# Overview of Young's modulus and transverse speed of sound for crystals of space group C2/m that contain oxygen

For 6 crystals of space group C2/m that contain oxygen, the table lists Young's modulus and transverse speed of sound. These are calculated values, obtained with SevenNet-l3i5+D3(BJ) in SevenNet 0.13.0. Calculations of this kind can't tell us whether all of these crystals can actually be made, and some of them exist only on paper.

| crystal | Young's modulus (GPa) | transverse speed of sound (km/s) |
|---|---|---|
| Mg4NiO5 | 267.33 | 5.05 |
| Al4GeO8 | 241.69 | 4.92 |
| MgTiO3 | 170.59 | 4.12 |
| ScAlCu2O4 | 144.45 | 3.34 |
| LaMg2TaO6 | 108.83 | 2.64 |
| LaTaSn2O6 | 110.25 | 2.47 |

The Young's modulus ranges from 108.83 GPa for LaMg2TaO6 up to 267.33 GPa for Mg4NiO5. If you compare two crystals, the one with the higher transverse speed of sound usually has the higher Young's modulus as well. There are exceptions, such as LaMg2TaO6 compared with LaTaSn2O6. The transverse speed of sound is higher for LaMg2TaO6, at 2.64 km/s rather than 2.47 km/s, and yet the Young's modulus is lower, at 108.83 GPa rather than 110.25 GPa.